### Surface energy, mean nearest-neighbour distance and work function for a set of films with (11-20) faces

The table lists the surface energy, mean nearest-neighbour distance and work function of 11 films with (11-20) faces. All values were calculated with PBE in VASP.

```
crystal          crystal structure   film  surface energy (J/m²)  mean nearest-neighbour distance (Å)  work function (eV)
Zr(11-20)                      hcp  4.8 Å                  1.639                                 3.02               3.245
Bi4Te3(11-20)                 R-3m  4.4 Å                  0.248                                 3.00               4.000
GeSn(11-20)              NiAs type  8.2 Å                  0.474                                 2.83               4.363
TaPbSe2(11-20)               P-6m2  5.2 Å                  0.771                                 2.67               4.388
Cu2Au(11-20)             CdI2 type  7.0 Å                  1.074                                 2.53               4.619
Ni2SbTe2(11-20)           P6_3/mmc  3.9 Å                  0.493                                 2.47               4.347
Co2PBr(11-20)                P-6m2  9.8 Å                  0.501                                 2.24               5.362
MoN(11-20)                 WC type  8.6 Å                  1.829                                 2.12               4.330
HfTiN2(11-20)                P-6m2  4.6 Å                  2.511                                 2.02               3.681
VB2(11-20)                  P6/mmm  9.0 Å                  3.139                                 1.90               5.190
SiC3(11-20)                    R3m  8.5 Å                  1.957                                 1.59               4.916
```

The largest value of the surface energy is 3.139 J/m², for VB2(11-20). The smallest is 0.248 J/m², for Bi4Te3(11-20). Crystals with a larger mean nearest-neighbour distance mostly have a lower surface energy. The tendency does not hold for Zr(11-20) and Ni2SbTe2(11-20). The mean nearest-neighbour distance of Zr(11-20) is larger (3.02 Å, against 2.47 Å for Ni2SbTe2(11-20)). Its surface energy is higher (1.639 J/m², against 0.493 J/m²). For Zr(11-20), the mean nearest-neighbour distance is 3.02 Å and the surface energy is 1.639 J/m². For Bi4Te3(11-20), they are 3.00 Å and 0.248 J/m². So the mean nearest-neighbour distance matches closely, but the surface energy clearly differs.